We report the lattice parameter a and Fermi velocity of 7 crystals of space group P4/mmm that contain oxygen. All values were obtained from r2SCAN-L calculations performed with VASP 6.6.1.

| crystal | a (Å) | mean Fermi velocity (×10⁵ m/s) |
|---|---|---|
| CaNiO2 | 3.7678 | 2.22 |
| CaMnO2 | 3.8474 | 3.35 |
| CaCuO2 | 3.8518 | 6.51 |
| CaCrO2 | 3.9005 | 2.51 |
| SrLiO2 | 3.9136 | 2.28 |
| SrCuO2 | 3.9284 | 6.53 |
| SrAgO2 | 4.2180 | 7.91 |

In general, the lattice parameter a is larger where the Fermi velocity is higher, although the relation is not strict. A counterexample is given by CaMnO2 and SrLiO2. With a Fermi velocity of 3.35 ×10⁵ m/s, CaMnO2 exceeds SrLiO2 (2.28 ×10⁵ m/s) in this respect, but its lattice parameter a, 3.8474 Å, is smaller than the 3.9136 Å found for SrLiO2. For the 4 entries that contain calcium, the mean lattice parameter a amounts to 3.8419 Å, as against 4.0200 Å for the rest. Among the crystals considered, SrAgO2 has the largest lattice parameter a (4.2180 Å), while CaNiO2 has the smallest (3.7678 Å).